Work function and density of states near the Fermi level of films with (010) faces

Below are the work function and density of states near the Fermi level of 21 films with (010) faces. Each value comes from an LDA calculation carried out in VASP 6.6.1. The geometries were taken from an earlier relaxation with PBE, a method different from the one used here.

| crystal | crystal structure | film | work function (eV) | DOS within 0.2 eV of the Fermi level (states/eV per atom) |
|---|---|---|---|---|
| WSiGe(010) | Pmmn | 16.1 Å | 4.71 | 0.6 |
| WP2(010) | Cmc2_1 | 22.4 Å | 5.13 | 0.3 |
| PdPtSi2(010) | Pmc2_1 | 12.2 Å | 5.08 | 0.4 |
| TiSiGe(010) | Imm2 | 7.0 Å | 4.53 | 0.6 |
| TiPtSi2(010) | Pmc2_1 | 14.0 Å | 5.01 | 0.6 |
| W3Si5Ge(010) | Fmm2 | 20.7 Å | 4.62 | 0.4 |
| Ta2AsP(010) | Imm2 | 6.8 Å | 4.97 | 0.5 |
| VPt2(010) | Immm | 3.8 Å | 5.86 | 2.0 |
| MgAl2(010) | Cmmm | 6.3 Å | 4.08 | 0.6 |
| ZrSi(010) | Pnma | 3.8 Å | 4.11 | 0.7 |
| Fe3Co(010) | Cmmm | 4.0 Å | 5.07 | 1.1 |
| TiGe2(010) | Fddd | 10.8 Å | 4.80 | 0.6 |
| TiWO4(010) | Cmmm | 3.5 Å | 5.05 | 0.8 |
| Ti2Al3Si(010) | – | 12 Å, Si at the surface | 4.16 | 0.6 |
| TiSi(010) | Cmmm | 8.4 Å | 3.89 | 0.9 |
| ZrHfH4(010) | C2/m | 7.0 Å | 3.30 | 0.4 |
| TaMo4(010) | Fmmm | 9.1 Å | 4.85 | 0.9 |
| Ni2SiGe(010) | Pmc2_1 | 11.5 Å | 4.68 | 0.5 |
| In2Ir(010) | Fddd | 10.0 Å | 4.58 | 0.6 |
| Fe2CoPt(010) | Immm | 6.4 Å | 5.38 | 1.2 |
| NiPdSi2(010) | P2_1/m | 6.8 Å | 4.88 | 0.4 |

Among these crystals, ZrHfH4(010) has the smallest work function, 3.30 eV, and VPt2(010) the largest, 5.86 eV. In this table, the work function and the density of states near the Fermi level show no clear relation to each other. WP2(010) and Fe3Co(010) have nearly the same work function, 5.13 eV and 5.07 eV, but clearly different densities of states near the Fermi level, 0.3 states/eV per atom and 1.1 states/eV per atom.